### Computed electron affinity, band gap, ionisation energy and surface energy for films with (010) faces that contain sulfur

Below are the electron affinity, band gap, ionisation energy and surface energy of 9 films with (010) faces that contain sulfur, obtained from PBE calculations in GPAW.

```
crystal          crystal structure    film  electron affinity (eV)  band gap (eV)  ionisation energy (eV)  surface energy (J/m²)
Zn4Te2SeS(010)                  Cm  10.4 Å                    3.73            1.7                     5.5                  0.248
SnPb2S3(010)                P2_1/m   4.2 Å                    3.21            1.6                     4.8                  0.131
CuSbS2(010)                   Pnma   9.6 Å                    4.32            0.7                     5.0                  0.238
Zn4SeS3(010)                    Cm   9.8 Å                    3.79            2.2                     6.0                  0.382
SbAsTe2S(010)                 C2/m   8.1 Å                    3.61            1.0                     4.6                  0.269
Pb5SeS4(010)                  C2/m   4.3 Å                    3.11            1.7                     4.8                  0.167
Na2Bi2TeS3(010)                 Cm  10.4 Å                    3.78            0.9                     4.7                  0.425
BiSI(010)                     Pnma   4.2 Å                    4.45            1.9                     6.3                  0.127
Zn2CdSe2S(010)                  Cm   8.1 Å                    4.04            1.8                     5.8                  0.291
```

No consistent trend links the ionisation energy to the surface energy here. Averaged over the 3 crystals that contain tellurium, the surface energy is 0.314 J/m², against 0.223 J/m² for the rest. The surface energy ranges from 0.127 J/m² for BiSI(010) to 0.425 J/m² for Na2Bi2TeS3(010).